The table below lists the surface energy, electron affinity, minimum direct gap and mean nearest-neighbour distance of 14 films that contain zirconium, all calculated with PBE in the unnamed code.

| crystal | crystal structure | film | surface energy (J/m²) | electron affinity (eV) | minimum direct gap (eV) | mean nearest-neighbour distance (Å) |
|---|---|---|---|---|---|---|
| ZrCdSeC(11-20) | P3m1 | 8.0 Å | -0.2 | 3.74 | 1.11 | 2.300 |
| ZrGeTe4(110) | Cmc2_1 | 3.9 Å | 0.3 | 3.83 | 1.24 | 2.701 |
| SrZrTiPbO6(100) | I-4 | 5.7 Å | 0.7 | 1.72 | 3.32 | 1.998 |
| Zr3HfO8(001) | Immm | 6.9 Å | 0.7 | 3.61 | 3.75 | 2.006 |
| ZrSO(100) | P4/nmm | 19.9 Å | 0.7 | 4.76 | 1.09 | 2.342 |
| ZrTi3O8(010) | Cmmm | 10.0 Å | 0.7 | 5.53 | 1.55 | 1.924 |
| ZrGeO4(010) | Cmmm | 13.5 Å | 0.9 | 6.07 | 1.26 | 1.947 |
| Sr2ZrTiO6(100) | I4/m | 11.4 Å | 0.9 | 3.05 | 2.98 | 2.057 |
| Sr2ZrSnO6(100) | P4/mbm | 8.7 Å | 1.0 | 3.70 | 2.23 | 2.128 |
| BaZrO3(100) | I4/mcm | 11.9 Å | 1.1 | 2.30 | 3.60 | 2.168 |
| Sr2ZrHfO6(100) | I4/m | 8.7 Å | 1.1 | 2.22 | 3.65 | 2.127 |
| ZrTiN2O(010) | Cc | 10.8 Å | 1.3 | 4.11 | 1.63 | 1.969 |
| ZrHfO4(100) | P2_1 | 15.3 Å | 1.5 | 3.72 | 3.50 | 2.060 |
| ZrO2(010) | Pca2_1 | 10.2 Å | 1.6 | 3.77 | 3.32 | 2.070 |

The minimum direct gap is largest for Zr3HfO8(001), at 3.75 eV, and smallest for ZrSO(100), at 1.09 eV. The electron affinity and the minimum direct gap tend to move in opposite directions: crystals with a larger electron affinity usually have a smaller minimum direct gap. Zr3HfO8(001) and SrZrTiPbO6(100) go against this. Although Zr3HfO8(001) has the larger electron affinity of the two (3.61 eV and 1.72 eV), its minimum direct gap of 3.75 eV is larger than the 3.32 eV of SrZrTiPbO6(100). ZrCdSeC(11-20) and ZrO2(010) have nearly the same electron affinity, 3.74 eV and 3.77 eV, but clearly different minimum direct gaps: 1.11 eV and 3.32 eV. The 3 crystals that contain hafnium have a mean minimum direct gap of 3.63 eV, the others one of 2.12 eV.